Electron affinity, ionisation energy and minimum direct gap across a set of films with (11-20) faces that contain tin

We take 9 films with (11-20) faces that contain tin and compare their electron affinity, ionisation energy and minimum direct gap, calculated with PBE using GPAW 26.7.0.

```
crystal,crystal structure,film,electron affinity (eV),ionisation energy (eV),minimum direct gap (eV)
Ge3Sn(11-20),P3m1,"4.2 Å, H-capped",2.9,5.37,2.7
Rb2SnF6(11-20),P-3m1,9.3 Å,3.2,8.13,4.9
SnPb2SeS2(11-20),P3m1,4.3 Å,3.2,4.64,1.6
Si3Sn(11-20),P3m1,"10.1 Å, H-capped",3.5,4.58,1.5
Ge5Sn(11-20),P3m1,"8.4 Å, H-capped",3.8,4.52,0.8
SnPbTe2(11-20),R-3m,9.2 Å,3.9,4.63,0.8
CdSnBiP(11-20),R3m,4.5 Å,4.1,4.85,0.9
GeSnTeSe(11-20),R3m,10.6 Å,4.1,4.66,0.7
Mg2Sn2As3P(11-20),–,"9 Å, P at the surface",4.5,5.13,0.6
```

Crystals with a larger minimum direct gap tend to have a smaller electron affinity, though not in every case. CdSnBiP(11-20) breaks this: its minimum direct gap is larger than that of Ge5Sn(11-20), 0.9 eV against 0.8 eV, yet its electron affinity is larger, 4.1 eV against 3.8 eV. The minimum direct gap spans from Mg2Sn2As3P(11-20), at 0.6 eV, to Rb2SnF6(11-20), at 4.9 eV.